Results for crystals that contain silver: Debye temperature and shear modulus

Listed below are the Debye temperature and shear modulus of 19 crystals that contain silver, each computed at the PBEsol level with the unnamed code.

| crystal | structure | elastic Debye temperature (K) | shear modulus (GPa) |
|---|---|---|---|
| Cs4Ag3AuO4 | Fmm2 | 140.74 | 9.23 |
| KMnAgCl6 | P312 | 144.33 | 4.71 |
| TlAgSe | Pnma | 145.92 | 14.28 |
| TlCd2AgSe4 | I-42m | 163.71 | 13.81 |
| Ag2SiTe3 | Cmc2_1 | 176.40 | 15.58 |
| CdAg2GeSe4 | I-42m | 182.52 | 14.87 |
| CdAg2Au | P-3m1 | 197.00 | 28.85 |
| Ag2GeTeS2 | Imm2 | 197.82 | 15.90 |
| GaCd2AgSeS3 | Cm | 224.95 | 18.81 |
| MgCuAgSiSe4 | I-4 | 233.05 | 19.04 |
| ZrAg | P4/mmm | 257.35 | 36.60 |
| AlAg7 | Fm-3m | 267.74 | 40.85 |
| TaAgPt3 | Cm | 299.60 | 93.58 |
| ZrAlCuAg | P4mm | 315.51 | 42.31 |
| Zr2Ti2CuAg | P4mm | 320.15 | 43.87 |
| Ca3Ag3AsP2 | P3 | 354.48 | 45.72 |
| Y2ScCu2AgO6 | C2 | 364.33 | 36.99 |
| AgIrWMo | Pmm2 | 380.18 | 127.24 |
| Al2GaAg3O6 | C2/m | 443.59 | 59.03 |

Among these crystals, the shear modulus reached its maximum of 127.24 GPa for AgIrWMo and its minimum of 4.71 GPa for KMnAgCl6. A tendency was seen for the Debye temperature to be higher in crystals with a higher shear modulus. An exception was TaAgPt3, whose shear modulus of 93.58 GPa exceeded the 36.99 GPa of Y2ScCu2AgO6, while its Debye temperature of 299.60 K was lower than the 364.33 K of Y2ScCu2AgO6.